# Density, mean nearest-neighbour distance and band gap for a set of crystals that contain potassium

We calculated the density, mean nearest-neighbour distance and band gap of 14 crystals that contain potassium with optB86b-vdW. The calculations used VASP 6.6.1. The table gives the results. The mean atomic mass is not a calculated result. It follows from the formula.

<table>
<tr><th>crystal</th><th>structure</th><th>density (g/cm³)</th><th>mean nearest-neighbour distance (Å)</th><th>band gap (eV)</th><th>mean atomic mass (u)</th></tr>
<tr><td>K2SiF6</td><td>Fm-3m</td><td>2.8</td><td>1.969</td><td>7.6</td><td>24.5</td></tr>
<tr><td>KF</td><td>rock salt</td><td>2.6</td><td>2.663</td><td>6.2</td><td>29.0</td></tr>
<tr><td>KBr</td><td>CsCl type</td><td>3.2</td><td>3.417</td><td>4.1</td><td>59.5</td></tr>
<tr><td>KNbO3</td><td>R-3</td><td>3.9</td><td>2.059</td><td>3.9</td><td>36.0</td></tr>
<tr><td>KNbO3</td><td>R3m</td><td>4.5</td><td>2.100</td><td>2.0</td><td>36.0</td></tr>
<tr><td>K2PdS2</td><td>Immm</td><td>3.5</td><td>2.721</td><td>1.0</td><td>49.7</td></tr>
<tr><td>K2PdSe2</td><td>Immm</td><td>4.3</td><td>2.840</td><td>0.8</td><td>68.5</td></tr>
<tr><td>K4CdAsP</td><td>R3m</td><td>2.4</td><td>2.946</td><td>0.7</td><td>53.5</td></tr>
<tr><td>KWO3</td><td>cubic perovskite</td><td>7.3</td><td>2.135</td><td>0.0</td><td>54.2</td></tr>
<tr><td>KNaAl2Ge2</td><td>P4mm</td><td>3.0</td><td>2.838</td><td>0.0</td><td>43.6</td></tr>
<tr><td>KCoF3</td><td>P4/mmm</td><td>3.9</td><td>2.187</td><td>0.0</td><td>31.0</td></tr>
<tr><td>KMnCu3S4</td><td>P-43m</td><td>3.6</td><td>2.316</td><td>0.0</td><td>45.9</td></tr>
<tr><td>KVCu3S4</td><td>P-43m</td><td>3.6</td><td>2.332</td><td>0.0</td><td>45.4</td></tr>
<tr><td>K2Hg7</td><td>P-3m1</td><td>9.3</td><td>3.152</td><td>0.0</td><td>164.7</td></tr>
</table>

The mean atomic mass largely follows the mean nearest-neighbour distance. Crystals with a larger mean nearest-neighbour distance mostly show a higher mean atomic mass. Compare KNaAl2Ge2 with KWO3. The mean nearest-neighbour distance of KNaAl2Ge2 is larger, at 2.838 Å against 2.135 Å. But its mean atomic mass is lower, at 43.6 u against 54.2 u. Another exception involves KF and KNbO3 (R-3). KF has the larger mean nearest-neighbour distance, with 2.663 Å compared with 2.059 Å for KNbO3 (R-3). Even so, its mean atomic mass of 29.0 u is lower than the 36.0 u of KNbO3 (R-3). KBr has the largest mean nearest-neighbour distance, 3.417 Å. K2SiF6 has the smallest mean nearest-neighbour distance, 1.969 Å.

The results do not establish that all these crystals can be prepared. A number of them are known only in theory.